Calculations with r2SCAN, performed in VASP 6.6.1, provide the maximum atomic spin moment and maximum gap near the Fermi level of the 6 titanium-doped crystals that contain sulfur tabulated below.

```
crystal    crystal structure                      defect  max. spin moment of an atom (μB)  max. gap near the Fermi level (eV)
AgGaS2                 I-42d  Ti-doped, cell of 32 atoms                              0.82                                1.02
Sc2S3                   Fddd  Ti-doped, cell of 40 atoms                              0.72                                0.95
ZnS                   P6_3mc  Ti-doped, cell of 32 atoms                              1.52                                1.97
AlAgS2                 I-42d  Ti-doped, cell of 32 atoms                              0.86                                1.25
MgSc2S4               spinel  Ti-doped, cell of 28 atoms                              0.82                                1.18
InCd2AgS4              I-42m  Ti-doped, cell of 40 atoms                              0.83                                1.27
```

In general, the maximum gap near the Fermi level is larger where the maximum atomic spin moment is larger. A counterexample is provided by Ti-doped AlAgS2 and Ti-doped InCd2AgS4. The former has the larger maximum atomic spin moment, 0.86 μB as opposed to 0.83 μB, but the smaller maximum gap near the Fermi level, 1.25 eV as opposed to 1.27 eV. The crystals Ti-doped ZnS and Ti-doped Sc2S3 mark the two ends of the range in maximum gap near the Fermi level, with 1.97 eV and 0.95 eV, respectively.